The table lists substitution energy and change in volume per atom for 10 silver-doped crystals that contain copper. All values were calculated at the PET-OMAD-S level with UPET.

| crystal | crystal structure | defect | substitution energy (eV) | change in volume (%) |
|---|---|---|---|---|
| Cu | fcc | Ag-doped, cell of 27 atoms | 0.44 | 1.90 |
| CaCu2O3 | Pmmn | Ag-doped, cell of 48 atoms | 1.06 | 0.87 |
| Cu2HgSnS4 | I-42m | Ag-doped, cell of 32 atoms | 0.11 | −0.89 |
| CuAu | P4/mmm | Ag-doped, cell of 32 atoms | 0.23 | −0.09 |
| ScCu2 | I4/mmm | Ag-doped, cell of 27 atoms | 0.08 | 1.45 |
| CaCuO2 | P4/mmm | Ag-doped, cell of 32 atoms | 6.59 | 0.34 |
| CuAu5Sn6 | C2/m | Ag-doped, cell of 36 atoms | 0.44 | −0.04 |
| ZnCu2SiTe4 | I-42m | Ag-doped, cell of 32 atoms | 0.65 | 0.48 |
| Al2Cu | P-3m1 | Ag-doped, +2% biaxial strain in the (0001) plane, cell of 27 atoms | 0.17 | 1.08 |
| CuOsO3 | R-3c | Ag-doped, cell of 40 atoms | 1.02 | 1.17 |

In this table, substitution energy does not follow change in volume per atom in any clear way. The highest substitution energy in the table is that of Ag-doped CaCuO2 (6.59 eV), the lowest that of Ag-doped ScCu2 (0.08 eV). Each defect is neutral, and its energy is computed for atoms exchanged with the pure elements.